Calculated change in volume per atom, distance to the site's neighbours and substitution energy of barium-doped crystals

For 6 barium-doped crystals, the table lists change in volume per atom, distance to the site's neighbours and substitution energy. These are calculated values, obtained with PET-MAD-S 1.6 in UPET.

| crystal | crystal structure | defect | change in volume (%) | mean distance to neighbours (Å) | substitution energy (eV) |
|---|---|---|---|---|---|
| SrTiO3 | cubic perovskite | Ba-doped, cell of 40 atoms | 0.88 | 2.806 | 0.29 |
| LaYCu2Sb4 | P4mm | Ba-doped, cell of 32 atoms | 1.55 | 3.424 | 0.81 |
| La2CuSi3 | P-6m2 | Ba-doped, cell of 24 atoms | 2.03 | 3.317 | 1.16 |
| LaBC | I4mm | Ba-doped, cell of 24 atoms | 2.85 | 3.020 | 1.98 |
| ZrO2 | P4_2/nmc | Ba-doped, cell of 48 atoms | 3.36 | 2.584 | 6.95 |
| Y2Sc2AlN5 | R3m | Ba-doped, cell of 30 atoms | 9.58 | 2.949 | 3.21 |

Broadly, the larger the change in volume per atom, the higher the substitution energy, though the rule is not strict. Ba-doped Y2Sc2AlN5 goes against this: its change in volume per atom is larger than that of Ba-doped ZrO2 (9.58 % against 3.36 %), yet its substitution energy is lower (3.21 eV against 6.95 eV). The change in volume per atom is largest for Ba-doped Y2Sc2AlN5, at 9.58 %, and smallest for Ba-doped SrTiO3, at 0.88 %. For clarity, the defects are neutral and their energies assume atoms are exchanged with the pure elements.